Calculated here with WC in SIESTA 5.4.2: ionisation energy and band gap of 10 films that contain phosphorus, one row per crystal. Structures were relaxed beforehand with PBE.

| crystal | crystal structure | film | ionisation energy (eV) | band gap (eV) |
|---|---|---|---|---|
| In5As2P3(100) | I-4m2 | 8.6 Å | 4.967 | 1.1 |
| AlP(110) | zinc blende | 5.8 Å | 5.383 | 0.3 |
| AlGaInP3(010) | Cm | 8.0 Å | 5.336 | 1.4 |
| Al2Ga2AsP3(010) | Cm | 9.8 Å | 5.378 | 1.5 |
| VPO4(100) | I-4 | 10.5 Å | 6.553 | 0.4 |
| GaBP2(11-20) | P3m1 | 7.1 Å | 5.147 | 0.9 |
| AlGa2P3(11-20) | P3m1 | 5.8 Å | 5.409 | 0.5 |
| In6Sb3AsP2(10-10) | P31m | 6.7 Å | 4.966 | 0.8 |
| GaAlP2(11-20) | R3m | 7.8 Å | 5.429 | 1.3 |
| In2SbP(11-20) | P3m1 | 6.7 Å | 4.936 | 0.7 |

Range of ionisation energy: from 4.936 eV for In2SbP(11-20) up to 6.553 eV for VPO4(100). Knowing the band gap of a crystal here says little about its ionisation energy. Averaged over the 4 crystals that contain indium, the ionisation energy is 5.051 eV. The remaining crystals average 5.550 eV.